## Crystals of three elements: density, mean nearest-neighbour distance and band gap

Here we list 10 crystals of three elements together with their density, mean nearest-neighbour distance and band gap. The values are results of PW91 calculations that we run in SIESTA.

```
crystal   structure  density (g/cm³)  mean nearest-neighbour distance (Å)  band gap (eV)
TiTaN          Cmmm           10.295                                2.084            0.0
CoNiSi2      Pmn2_1            5.974                                2.287            0.0
TaNbN2          P-6           10.791                                2.088            0.0
MgHfHg6       P-6m2           14.352                                2.979            0.0
SrSi2Pb2      P-3m1            6.245                                2.976            0.0
ScGaAs2        R-3m            5.300                                2.736            0.0
CdHgS2       Pmn2_1            5.881                                2.578            0.4
TaNbO5         I4mm            4.397                                1.914            1.2
LiNbO3         Amm2            3.873                                1.906            2.3
YPO4       I4_1/amd            4.175                                1.691            5.8
```

- Of all crystals in the table, MgHfHg6 has the largest mean nearest-neighbour distance (2.979 Å) and YPO4 the smallest (1.691 Å).
- As a rule, where the band gap is larger, the mean nearest-neighbour distance is smaller.
- The tendency does not hold for CdHgS2 and TiTaN. With 0.4 eV against 0.0 eV, CdHgS2 has the larger band gap, yet its mean nearest-neighbour distance (2.578 Å) is larger than that of TiTaN (2.084 Å).